For 12 crystals of space group P6/mmm that contain silicon, the bulk modulus, lattice parameter a and elastic constant C13 below were calculated with PET-OMat-S in UPET.

```
crystal,bulk modulus (GPa),a (Å),C13 (GPa)
Co6MoSi6,213.8,4.85,134.4
ZrCo6Si6,202.4,4.90,110.7
ThRu3Si2,194.1,5.64,137.5
MgCo6Si6,183.7,4.89,97.9
TaFe6Si6,183.5,4.86,102.4
ZrFe6Si6,182.6,4.90,97.3
TiFe6Si6,178.1,4.85,93.0
GdNi2Si3,132.3,5.09,55.2
SmNi2Si3,130.4,5.13,60.1
PrNi2Si3,124.3,5.18,62.4
LaPd2Si3,108.2,5.40,65.7
YSi2,77.9,4.11,56.6
```

As a tendency, the bulk modulus is higher where the elastic constant C13 is higher. LaPd2Si3 and GdNi2Si3 go against it. Although the elastic constant C13 of LaPd2Si3 (65.7 GPa) is higher than that of GdNi2Si3 (55.2 GPa), its bulk modulus (108.2 GPa) is lower than the 132.3 GPa of GdNi2Si3.

ThRu3Si2 has the highest elastic constant C13 in the table, 137.5 GPa. GdNi2Si3 has the lowest elastic constant C13, 55.2 GPa. Averaged over the 3 crystals that contain nickel, the elastic constant C13 is 59.2 GPa, against 99.5 GPa for the others.